For 17 crystals of space group Fm-3m, elastic constant C12, electron–phonon coupling constant and electron mean free path at 300 K were calculated with PBEsol using the unnamed plane-wave code. The results are tabulated below.

```
crystal,C12 (GPa),electron–phonon coupling λ,electron mean free path at 300 K (nm)
Mg2Sc6O,47.49,0.401,3
Sc6In2O,60.29,0.332,4
Y6Al2C,36.33,0.510,4
AlPt7,229.58,0.416,5
Y6Al2O,44.07,0.343,5
In2Ni6C,158.35,0.255,6
LiPt7,206.16,0.416,7
InPd7,169.10,0.243,7
TiRh7,199.94,0.342,8
AlIr7,249.57,0.381,8
InPd6Sn,156.98,0.279,8
TiIr7,243.66,0.295,10
K2NbRuO6,80.83,0.151,11
Ba2HfTaO6,93.09,0.202,14
GaCu7,138.47,0.180,24
LiAg7,89.04,0.151,34
CuAg7,107.73,0.146,41
```

In this set, the elastic constant C12 does not follow the electron mean free path at 300 K in any clear way.